Using the unnamed code at the r2SCAN+rVV10 level, the volume per atom and density were worked out for 17 crystals that contain silicon, as the table shows. Unlike the other columns, the mean atomic mass required no calculation beyond the formula.

```
crystal                    mean atomic mass (u)  volume per atom (Å³)  density (g/cm³)
Au2SiO3 (P-3m1)                           78.34                 12.88            10.10
WSi2 (I4/mmm)                             80.00                 13.35             9.95
MoSi2 (Fddd)                              50.71                 13.24             6.36
MoSi2 (I4/mmm)                            50.71                 13.30             6.33
ZrSi2Sb4 (I422)                           90.63                 25.52             5.90
Cu2SiO3 (P-6m2)                           33.86                 10.14             5.54
SiSe (WC type)                            53.53                 19.90             4.47
SiO2 (rutile)                             20.03                  7.75             4.29
TiSi2 (Cmcm)                              34.68                 14.08             4.09
SiO2 (CdI2 type)                          20.03                  9.35             3.56
SiGeS4 (Cmmm)                             38.16                 18.49             3.43
SiC (P6_3mc)                              20.05                 10.30             3.23
SiC (wurtzite)                            20.05                 10.31             3.23
SrSiH6 (P4/mmm)                           15.22                  7.88             3.21
SrSiH6 (Amm2)                             15.22                  9.04             2.79
MgSiS3 (cubic perovskite)                 29.71                 18.54             2.66
SiO2 (R32)                                20.03                 15.78             2.11
```

The density ranged from 2.11 g/cm³ for SiO2 (R32) to 10.10 g/cm³ for Au2SiO3. Crystals with a higher mean atomic mass mostly had a higher density as well. Not every pair followed this tendency. MgSiS3 had the higher mean atomic mass (29.71 u against 20.03 u for SiO2 (rutile)), yet its density was lower: 2.66 g/cm³ against 4.29 g/cm³. What made MgSiS3 less dense than SiO2 (rutile) was the space its atoms took up, 18.54 Å³ each compared with 7.75 Å³. Density is the mean atomic mass divided by the volume per atom, and the larger volume of MgSiS3 outweighed the greater mass of its atoms.